The table lists the work function and surface energy of 7 films with (11-20) faces. All values were calculated with PBE in VASP.

```
crystal           crystal structure   film  work function (eV)  surface energy (J/m²)
WN2(11-20)                 P6_3/mmc  8.8 Å                3.89                  3.293
TiTa2NbC4(11-20)                R3m  7.9 Å                3.89                  3.275
ZrRuN2(11-20)                  R-3m  8.3 Å                3.95                  2.752
ZrC(11-20)                      R3m  6.6 Å                3.02                  2.078
Ti2PN(11-20)                   R-3m  9.5 Å                4.02                  1.628
IrSn(11-20)               NiAs type  6.1 Å                4.68                  1.387
AlAg(11-20)                    R-3m  7.4 Å                4.36                  0.788
```

The work function ranges from 3.02 eV for ZrC(11-20) to 4.68 eV for IrSn(11-20). The surface energy mostly runs against the work function. A larger work function usually comes with a lower surface energy. Compare WN2(11-20) with ZrC(11-20). With 3.89 eV against 3.02 eV, WN2(11-20) has the larger work function. Its surface energy, however, is higher, at 3.293 J/m² against 2.078 J/m².